This table holds calculated density, mean nearest-neighbour distance and formation energy for 11 crystals of space group C2/m. I ran the calculations in SevenNet 0.13.0 at the SevenNet-0 level.

```
crystal	density (g/cm³)	mean nearest-neighbour distance (Å)	formation energy (eV/atom)
ZrO2	4.43	2.031	-3.330
Sc2Si2O7	3.29	1.724	-3.208
Mg5Cu2O7	4.46	2.114	-2.068
Sc2AlN3	4.16	2.140	-1.641
Sc2InN3	5.72	2.255	-1.230
HfTa5N6	14.66	2.185	-1.168
SnCO4	3.84	1.525	-1.127
YAl2InN4	5.78	2.128	-0.865
Nb4SiCN2	6.86	2.208	-0.666
Nb2W3	14.46	2.730	-0.152
Al5Ga	3.39	2.831	0.011
```

As a rule, the formation energy and the mean nearest-neighbour distance rise together in this table, though not in every case. One deviation concerns SnCO4 and Mg5Cu2O7: with −1.127 eV/atom against −2.068 eV/atom, SnCO4 has the higher formation energy, yet its mean nearest-neighbour distance, 1.525 Å, is smaller than the 2.114 Å of Mg5Cu2O7. The mean nearest-neighbour distance of Al5Ga, 2.831 Å, is the largest in the table, and that of SnCO4, 1.525 Å, is the smallest.